The following data cover 12 crystals that contain tin. Their formation energy and density were calculated with PET-MAD-S 1.6+D3(BJ), using UPET 0.3.1. The column of mean atomic mass follows directly from each formula rather than from the calculations.

| crystal | structure | formation energy (eV/atom) | mean atomic mass (u) | density (g/cm³) |
|---|---|---|---|---|
| CaSnF4 | P4/nmm | -3.28 | 39.13 | 4.5 |
| MgSnPbBr6 | P312 | -1.32 | 92.18 | 4.9 |
| ZrSnS4 | Imma | -1.21 | 56.36 | 4.0 |
| ZrSnSe3S | P3m1 | -1.08 | 79.82 | 5.3 |
| HfSnSe3S | P3m1 | -1.07 | 94.36 | 6.3 |
| TiSnSe3S | P3m1 | -0.90 | 72.59 | 5.2 |
| TiSi4Sn3S16 | I-4m2 | -0.70 | 42.89 | 3.1 |
| SnS2 | Fd-3m | -0.60 | 60.94 | 4.4 |
| GeSnS4 | P3m1 | -0.46 | 53.26 | 4.2 |
| Si8GeSnC10 | Pm | -0.12 | 26.81 | 4.1 |
| MoSn2 | P6_222 | 0.16 | 111.12 | 9.7 |
| GeSnC2 | P-4m2 | 0.58 | 53.84 | 6.5 |

Within this set of crystals, the formation energy cannot be read off from the density. The highest formation energy in the table belongs to GeSnC2, at 0.58 eV/atom, and the lowest to CaSnF4, at -3.28 eV/atom.

In the series TiSnSe3S -0.90 eV/atom, ZrSnSe3S -1.08 eV/atom, HfSnSe3S -1.07 eV/atom, the formation energy does not change in one direction down the group. Averaged over the 3 crystals that contain germanium, the formation energy is 0.00 eV/atom. For the others the mean is -1.11 eV/atom.